### Table of electron affinity, band gap and ionisation energy for sheets that contain magnesium

The table below lists the electron affinity, band gap and ionisation energy of 7 sheets that contain magnesium, all calculated with PBE0@PBE in GPAW. Before these calculations, the structures were relaxed with a different method, PBE+D3(BJ).

```
crystal           form  electron affinity (eV)  band gap (eV)  ionisation energy (eV)
Mg2H2O3   single layer                    0.59           4.94                   5.529
MgCl2         4 layers                    1.59           7.83                   9.426
MgZnCl4       2 layers                    2.56           6.79                   9.352
MgCdCl4   single layer                    2.84           6.50                   9.332
Mg2SnBr6      2 layers                    2.86           4.23                   7.093
MgPb3I8       2 layers                    3.02           3.90                   6.917
MgCdI4        2 layers                    3.31           3.96                   7.266
```

The band gap spans from 3.90 eV for MgPb3I8 to 7.83 eV for MgCl2. Crystals with a higher ionisation energy mostly have a larger band gap as well. The tendency does not hold everywhere. Compare MgCdI4 and Mg2H2O3: the ionisation energy is 7.266 eV for MgCdI4 and 5.529 eV for Mg2H2O3, while the band gap is 3.96 eV for MgCdI4 and 4.94 eV for Mg2H2O3, so the band gap of MgCdI4 is smaller. The 3 crystals that contain chlorine have a mean band gap of 7.04 eV, the others one of 4.26 eV.